Results for crystals of space group P2_1/c that contain selenium: lattice parameter a and density

The table below covers 9 crystals of space group P2_1/c that contain selenium. Its columns give the lattice parameter a and density. None of these values was measured. They come from PET-OMat-S calculations in UPET. Mean atomic mass comes straight from the chemical formula, not from the calculations.

| crystal | a (Å) | density (g/cm³) | mean atomic mass (u) |
|---|---|---|---|
| BaPSe3 | 7.18 | 4.43 | 81.04 |
| NbVSe4 | 6.66 | 6.01 | 76.62 |
| Pt5Se4 | 6.66 | 12.44 | 143.48 |
| SnSe2O6 | 5.38 | 3.91 | 41.41 |
| OsSbSe | 6.47 | 10.52 | 130.32 |
| NiSeS | 5.85 | 5.76 | 56.57 |
| Ag2Se | 7.44 | 7.48 | 98.24 |
| RbBSe3 | 7.55 | 3.80 | 66.64 |
| TaSeN | 5.58 | 10.26 | 91.31 |

The density spans a range from 3.80 g/cm³ for RbBSe3 to 12.44 g/cm³ for Pt5Se4. In most cases a higher mean atomic mass goes with a higher density. BaPSe3 and NbVSe4 break the pattern. BaPSe3 has the higher mean atomic mass, at 81.04 u against 76.62 u. Its density, 4.43 g/cm³, is lower than the 6.01 g/cm³ of NbVSe4. The atoms of BaPSe3 are heavier, but BaPSe3 is the less dense of the two. They take up more room: 30.388 Å³ per atom, against 21.160 Å³ for NbVSe4. Density is mean atomic mass over volume per atom, so the extra room outweighs the extra mass.